Band gaps of crystals of space group P1

For 8 crystals of space group P1, the band gaps below were calculated with PBEsol using GPAW 26.7.0. Unlike the other columns, the mean atomic mass comes from the formula alone.

```
crystal       mean atomic mass (u)  band gap (eV)
ZrTi3O8                       30.2           2.52
HfSiCO6                       35.0           4.65
CsAlSiO4                      36.0           4.03
Mg4Hf2SiGeN8                  41.7           2.72
V2WMoO8                       42.5           0.00
In4SbAsP2                     89.7           0.00
Cs4ZrHfI7Br5                 116.1           1.80
GePbBi2Te5                   148.4           0.29
```

The band gap averages 3.80 eV among the 3 crystals that contain silicon and 0.92 eV among the others. Where the band gap is larger, the mean atomic mass is mostly lower. CsAlSiO4 and ZrTi3O8 run against the tendency. CsAlSiO4 has the larger band gap, 4.03 eV against 2.52 eV, yet the higher mean atomic mass, 36.0 u against 30.2 u. With PBEsol, calculated band gaps are usually smaller than those measured.